**Crystals of space group I4_1/a that contain sulfur: calculated band gap, formation energy and lattice parameter c**

The band gap, formation energy and lattice parameter c reported here for 6 crystals of space group I4_1/a that contain sulfur are calculated values. I obtained them with r2SCAN, as implemented in the unnamed plane-wave code, and list them in the table.

```
crystal  band gap (eV)  formation energy (eV/atom)  c (Å)
BaWS4              1.8                      -1.251  16.30
SrWS4              1.4                      -1.180  15.62
CaWS4              1.1                      -1.091  15.11
LaNbS4             1.6                      -1.600  14.52
LuNbS4             0.9                      -1.423  13.69
HfGeS4             0.4                      -0.936  13.22
```

The calculated band gap is smallest for HfGeS4, with 0.4 eV, and largest for BaWS4, with 1.8 eV. As a rule, though not without exception, a crystal with a larger band gap also has a larger lattice parameter c here. I find a departure from this tendency in LaNbS4 and SrWS4. The band gap is 1.6 eV for LaNbS4 and 1.4 eV for SrWS4, so it is larger for LaNbS4, yet the lattice parameter c of LaNbS4, 14.52 Å, is smaller than the 15.62 Å of SrWS4. Along CaWS4 1.1 eV, SrWS4 1.4 eV, BaWS4 1.8 eV, where one element descends its group, each step brings a rise in the band gap.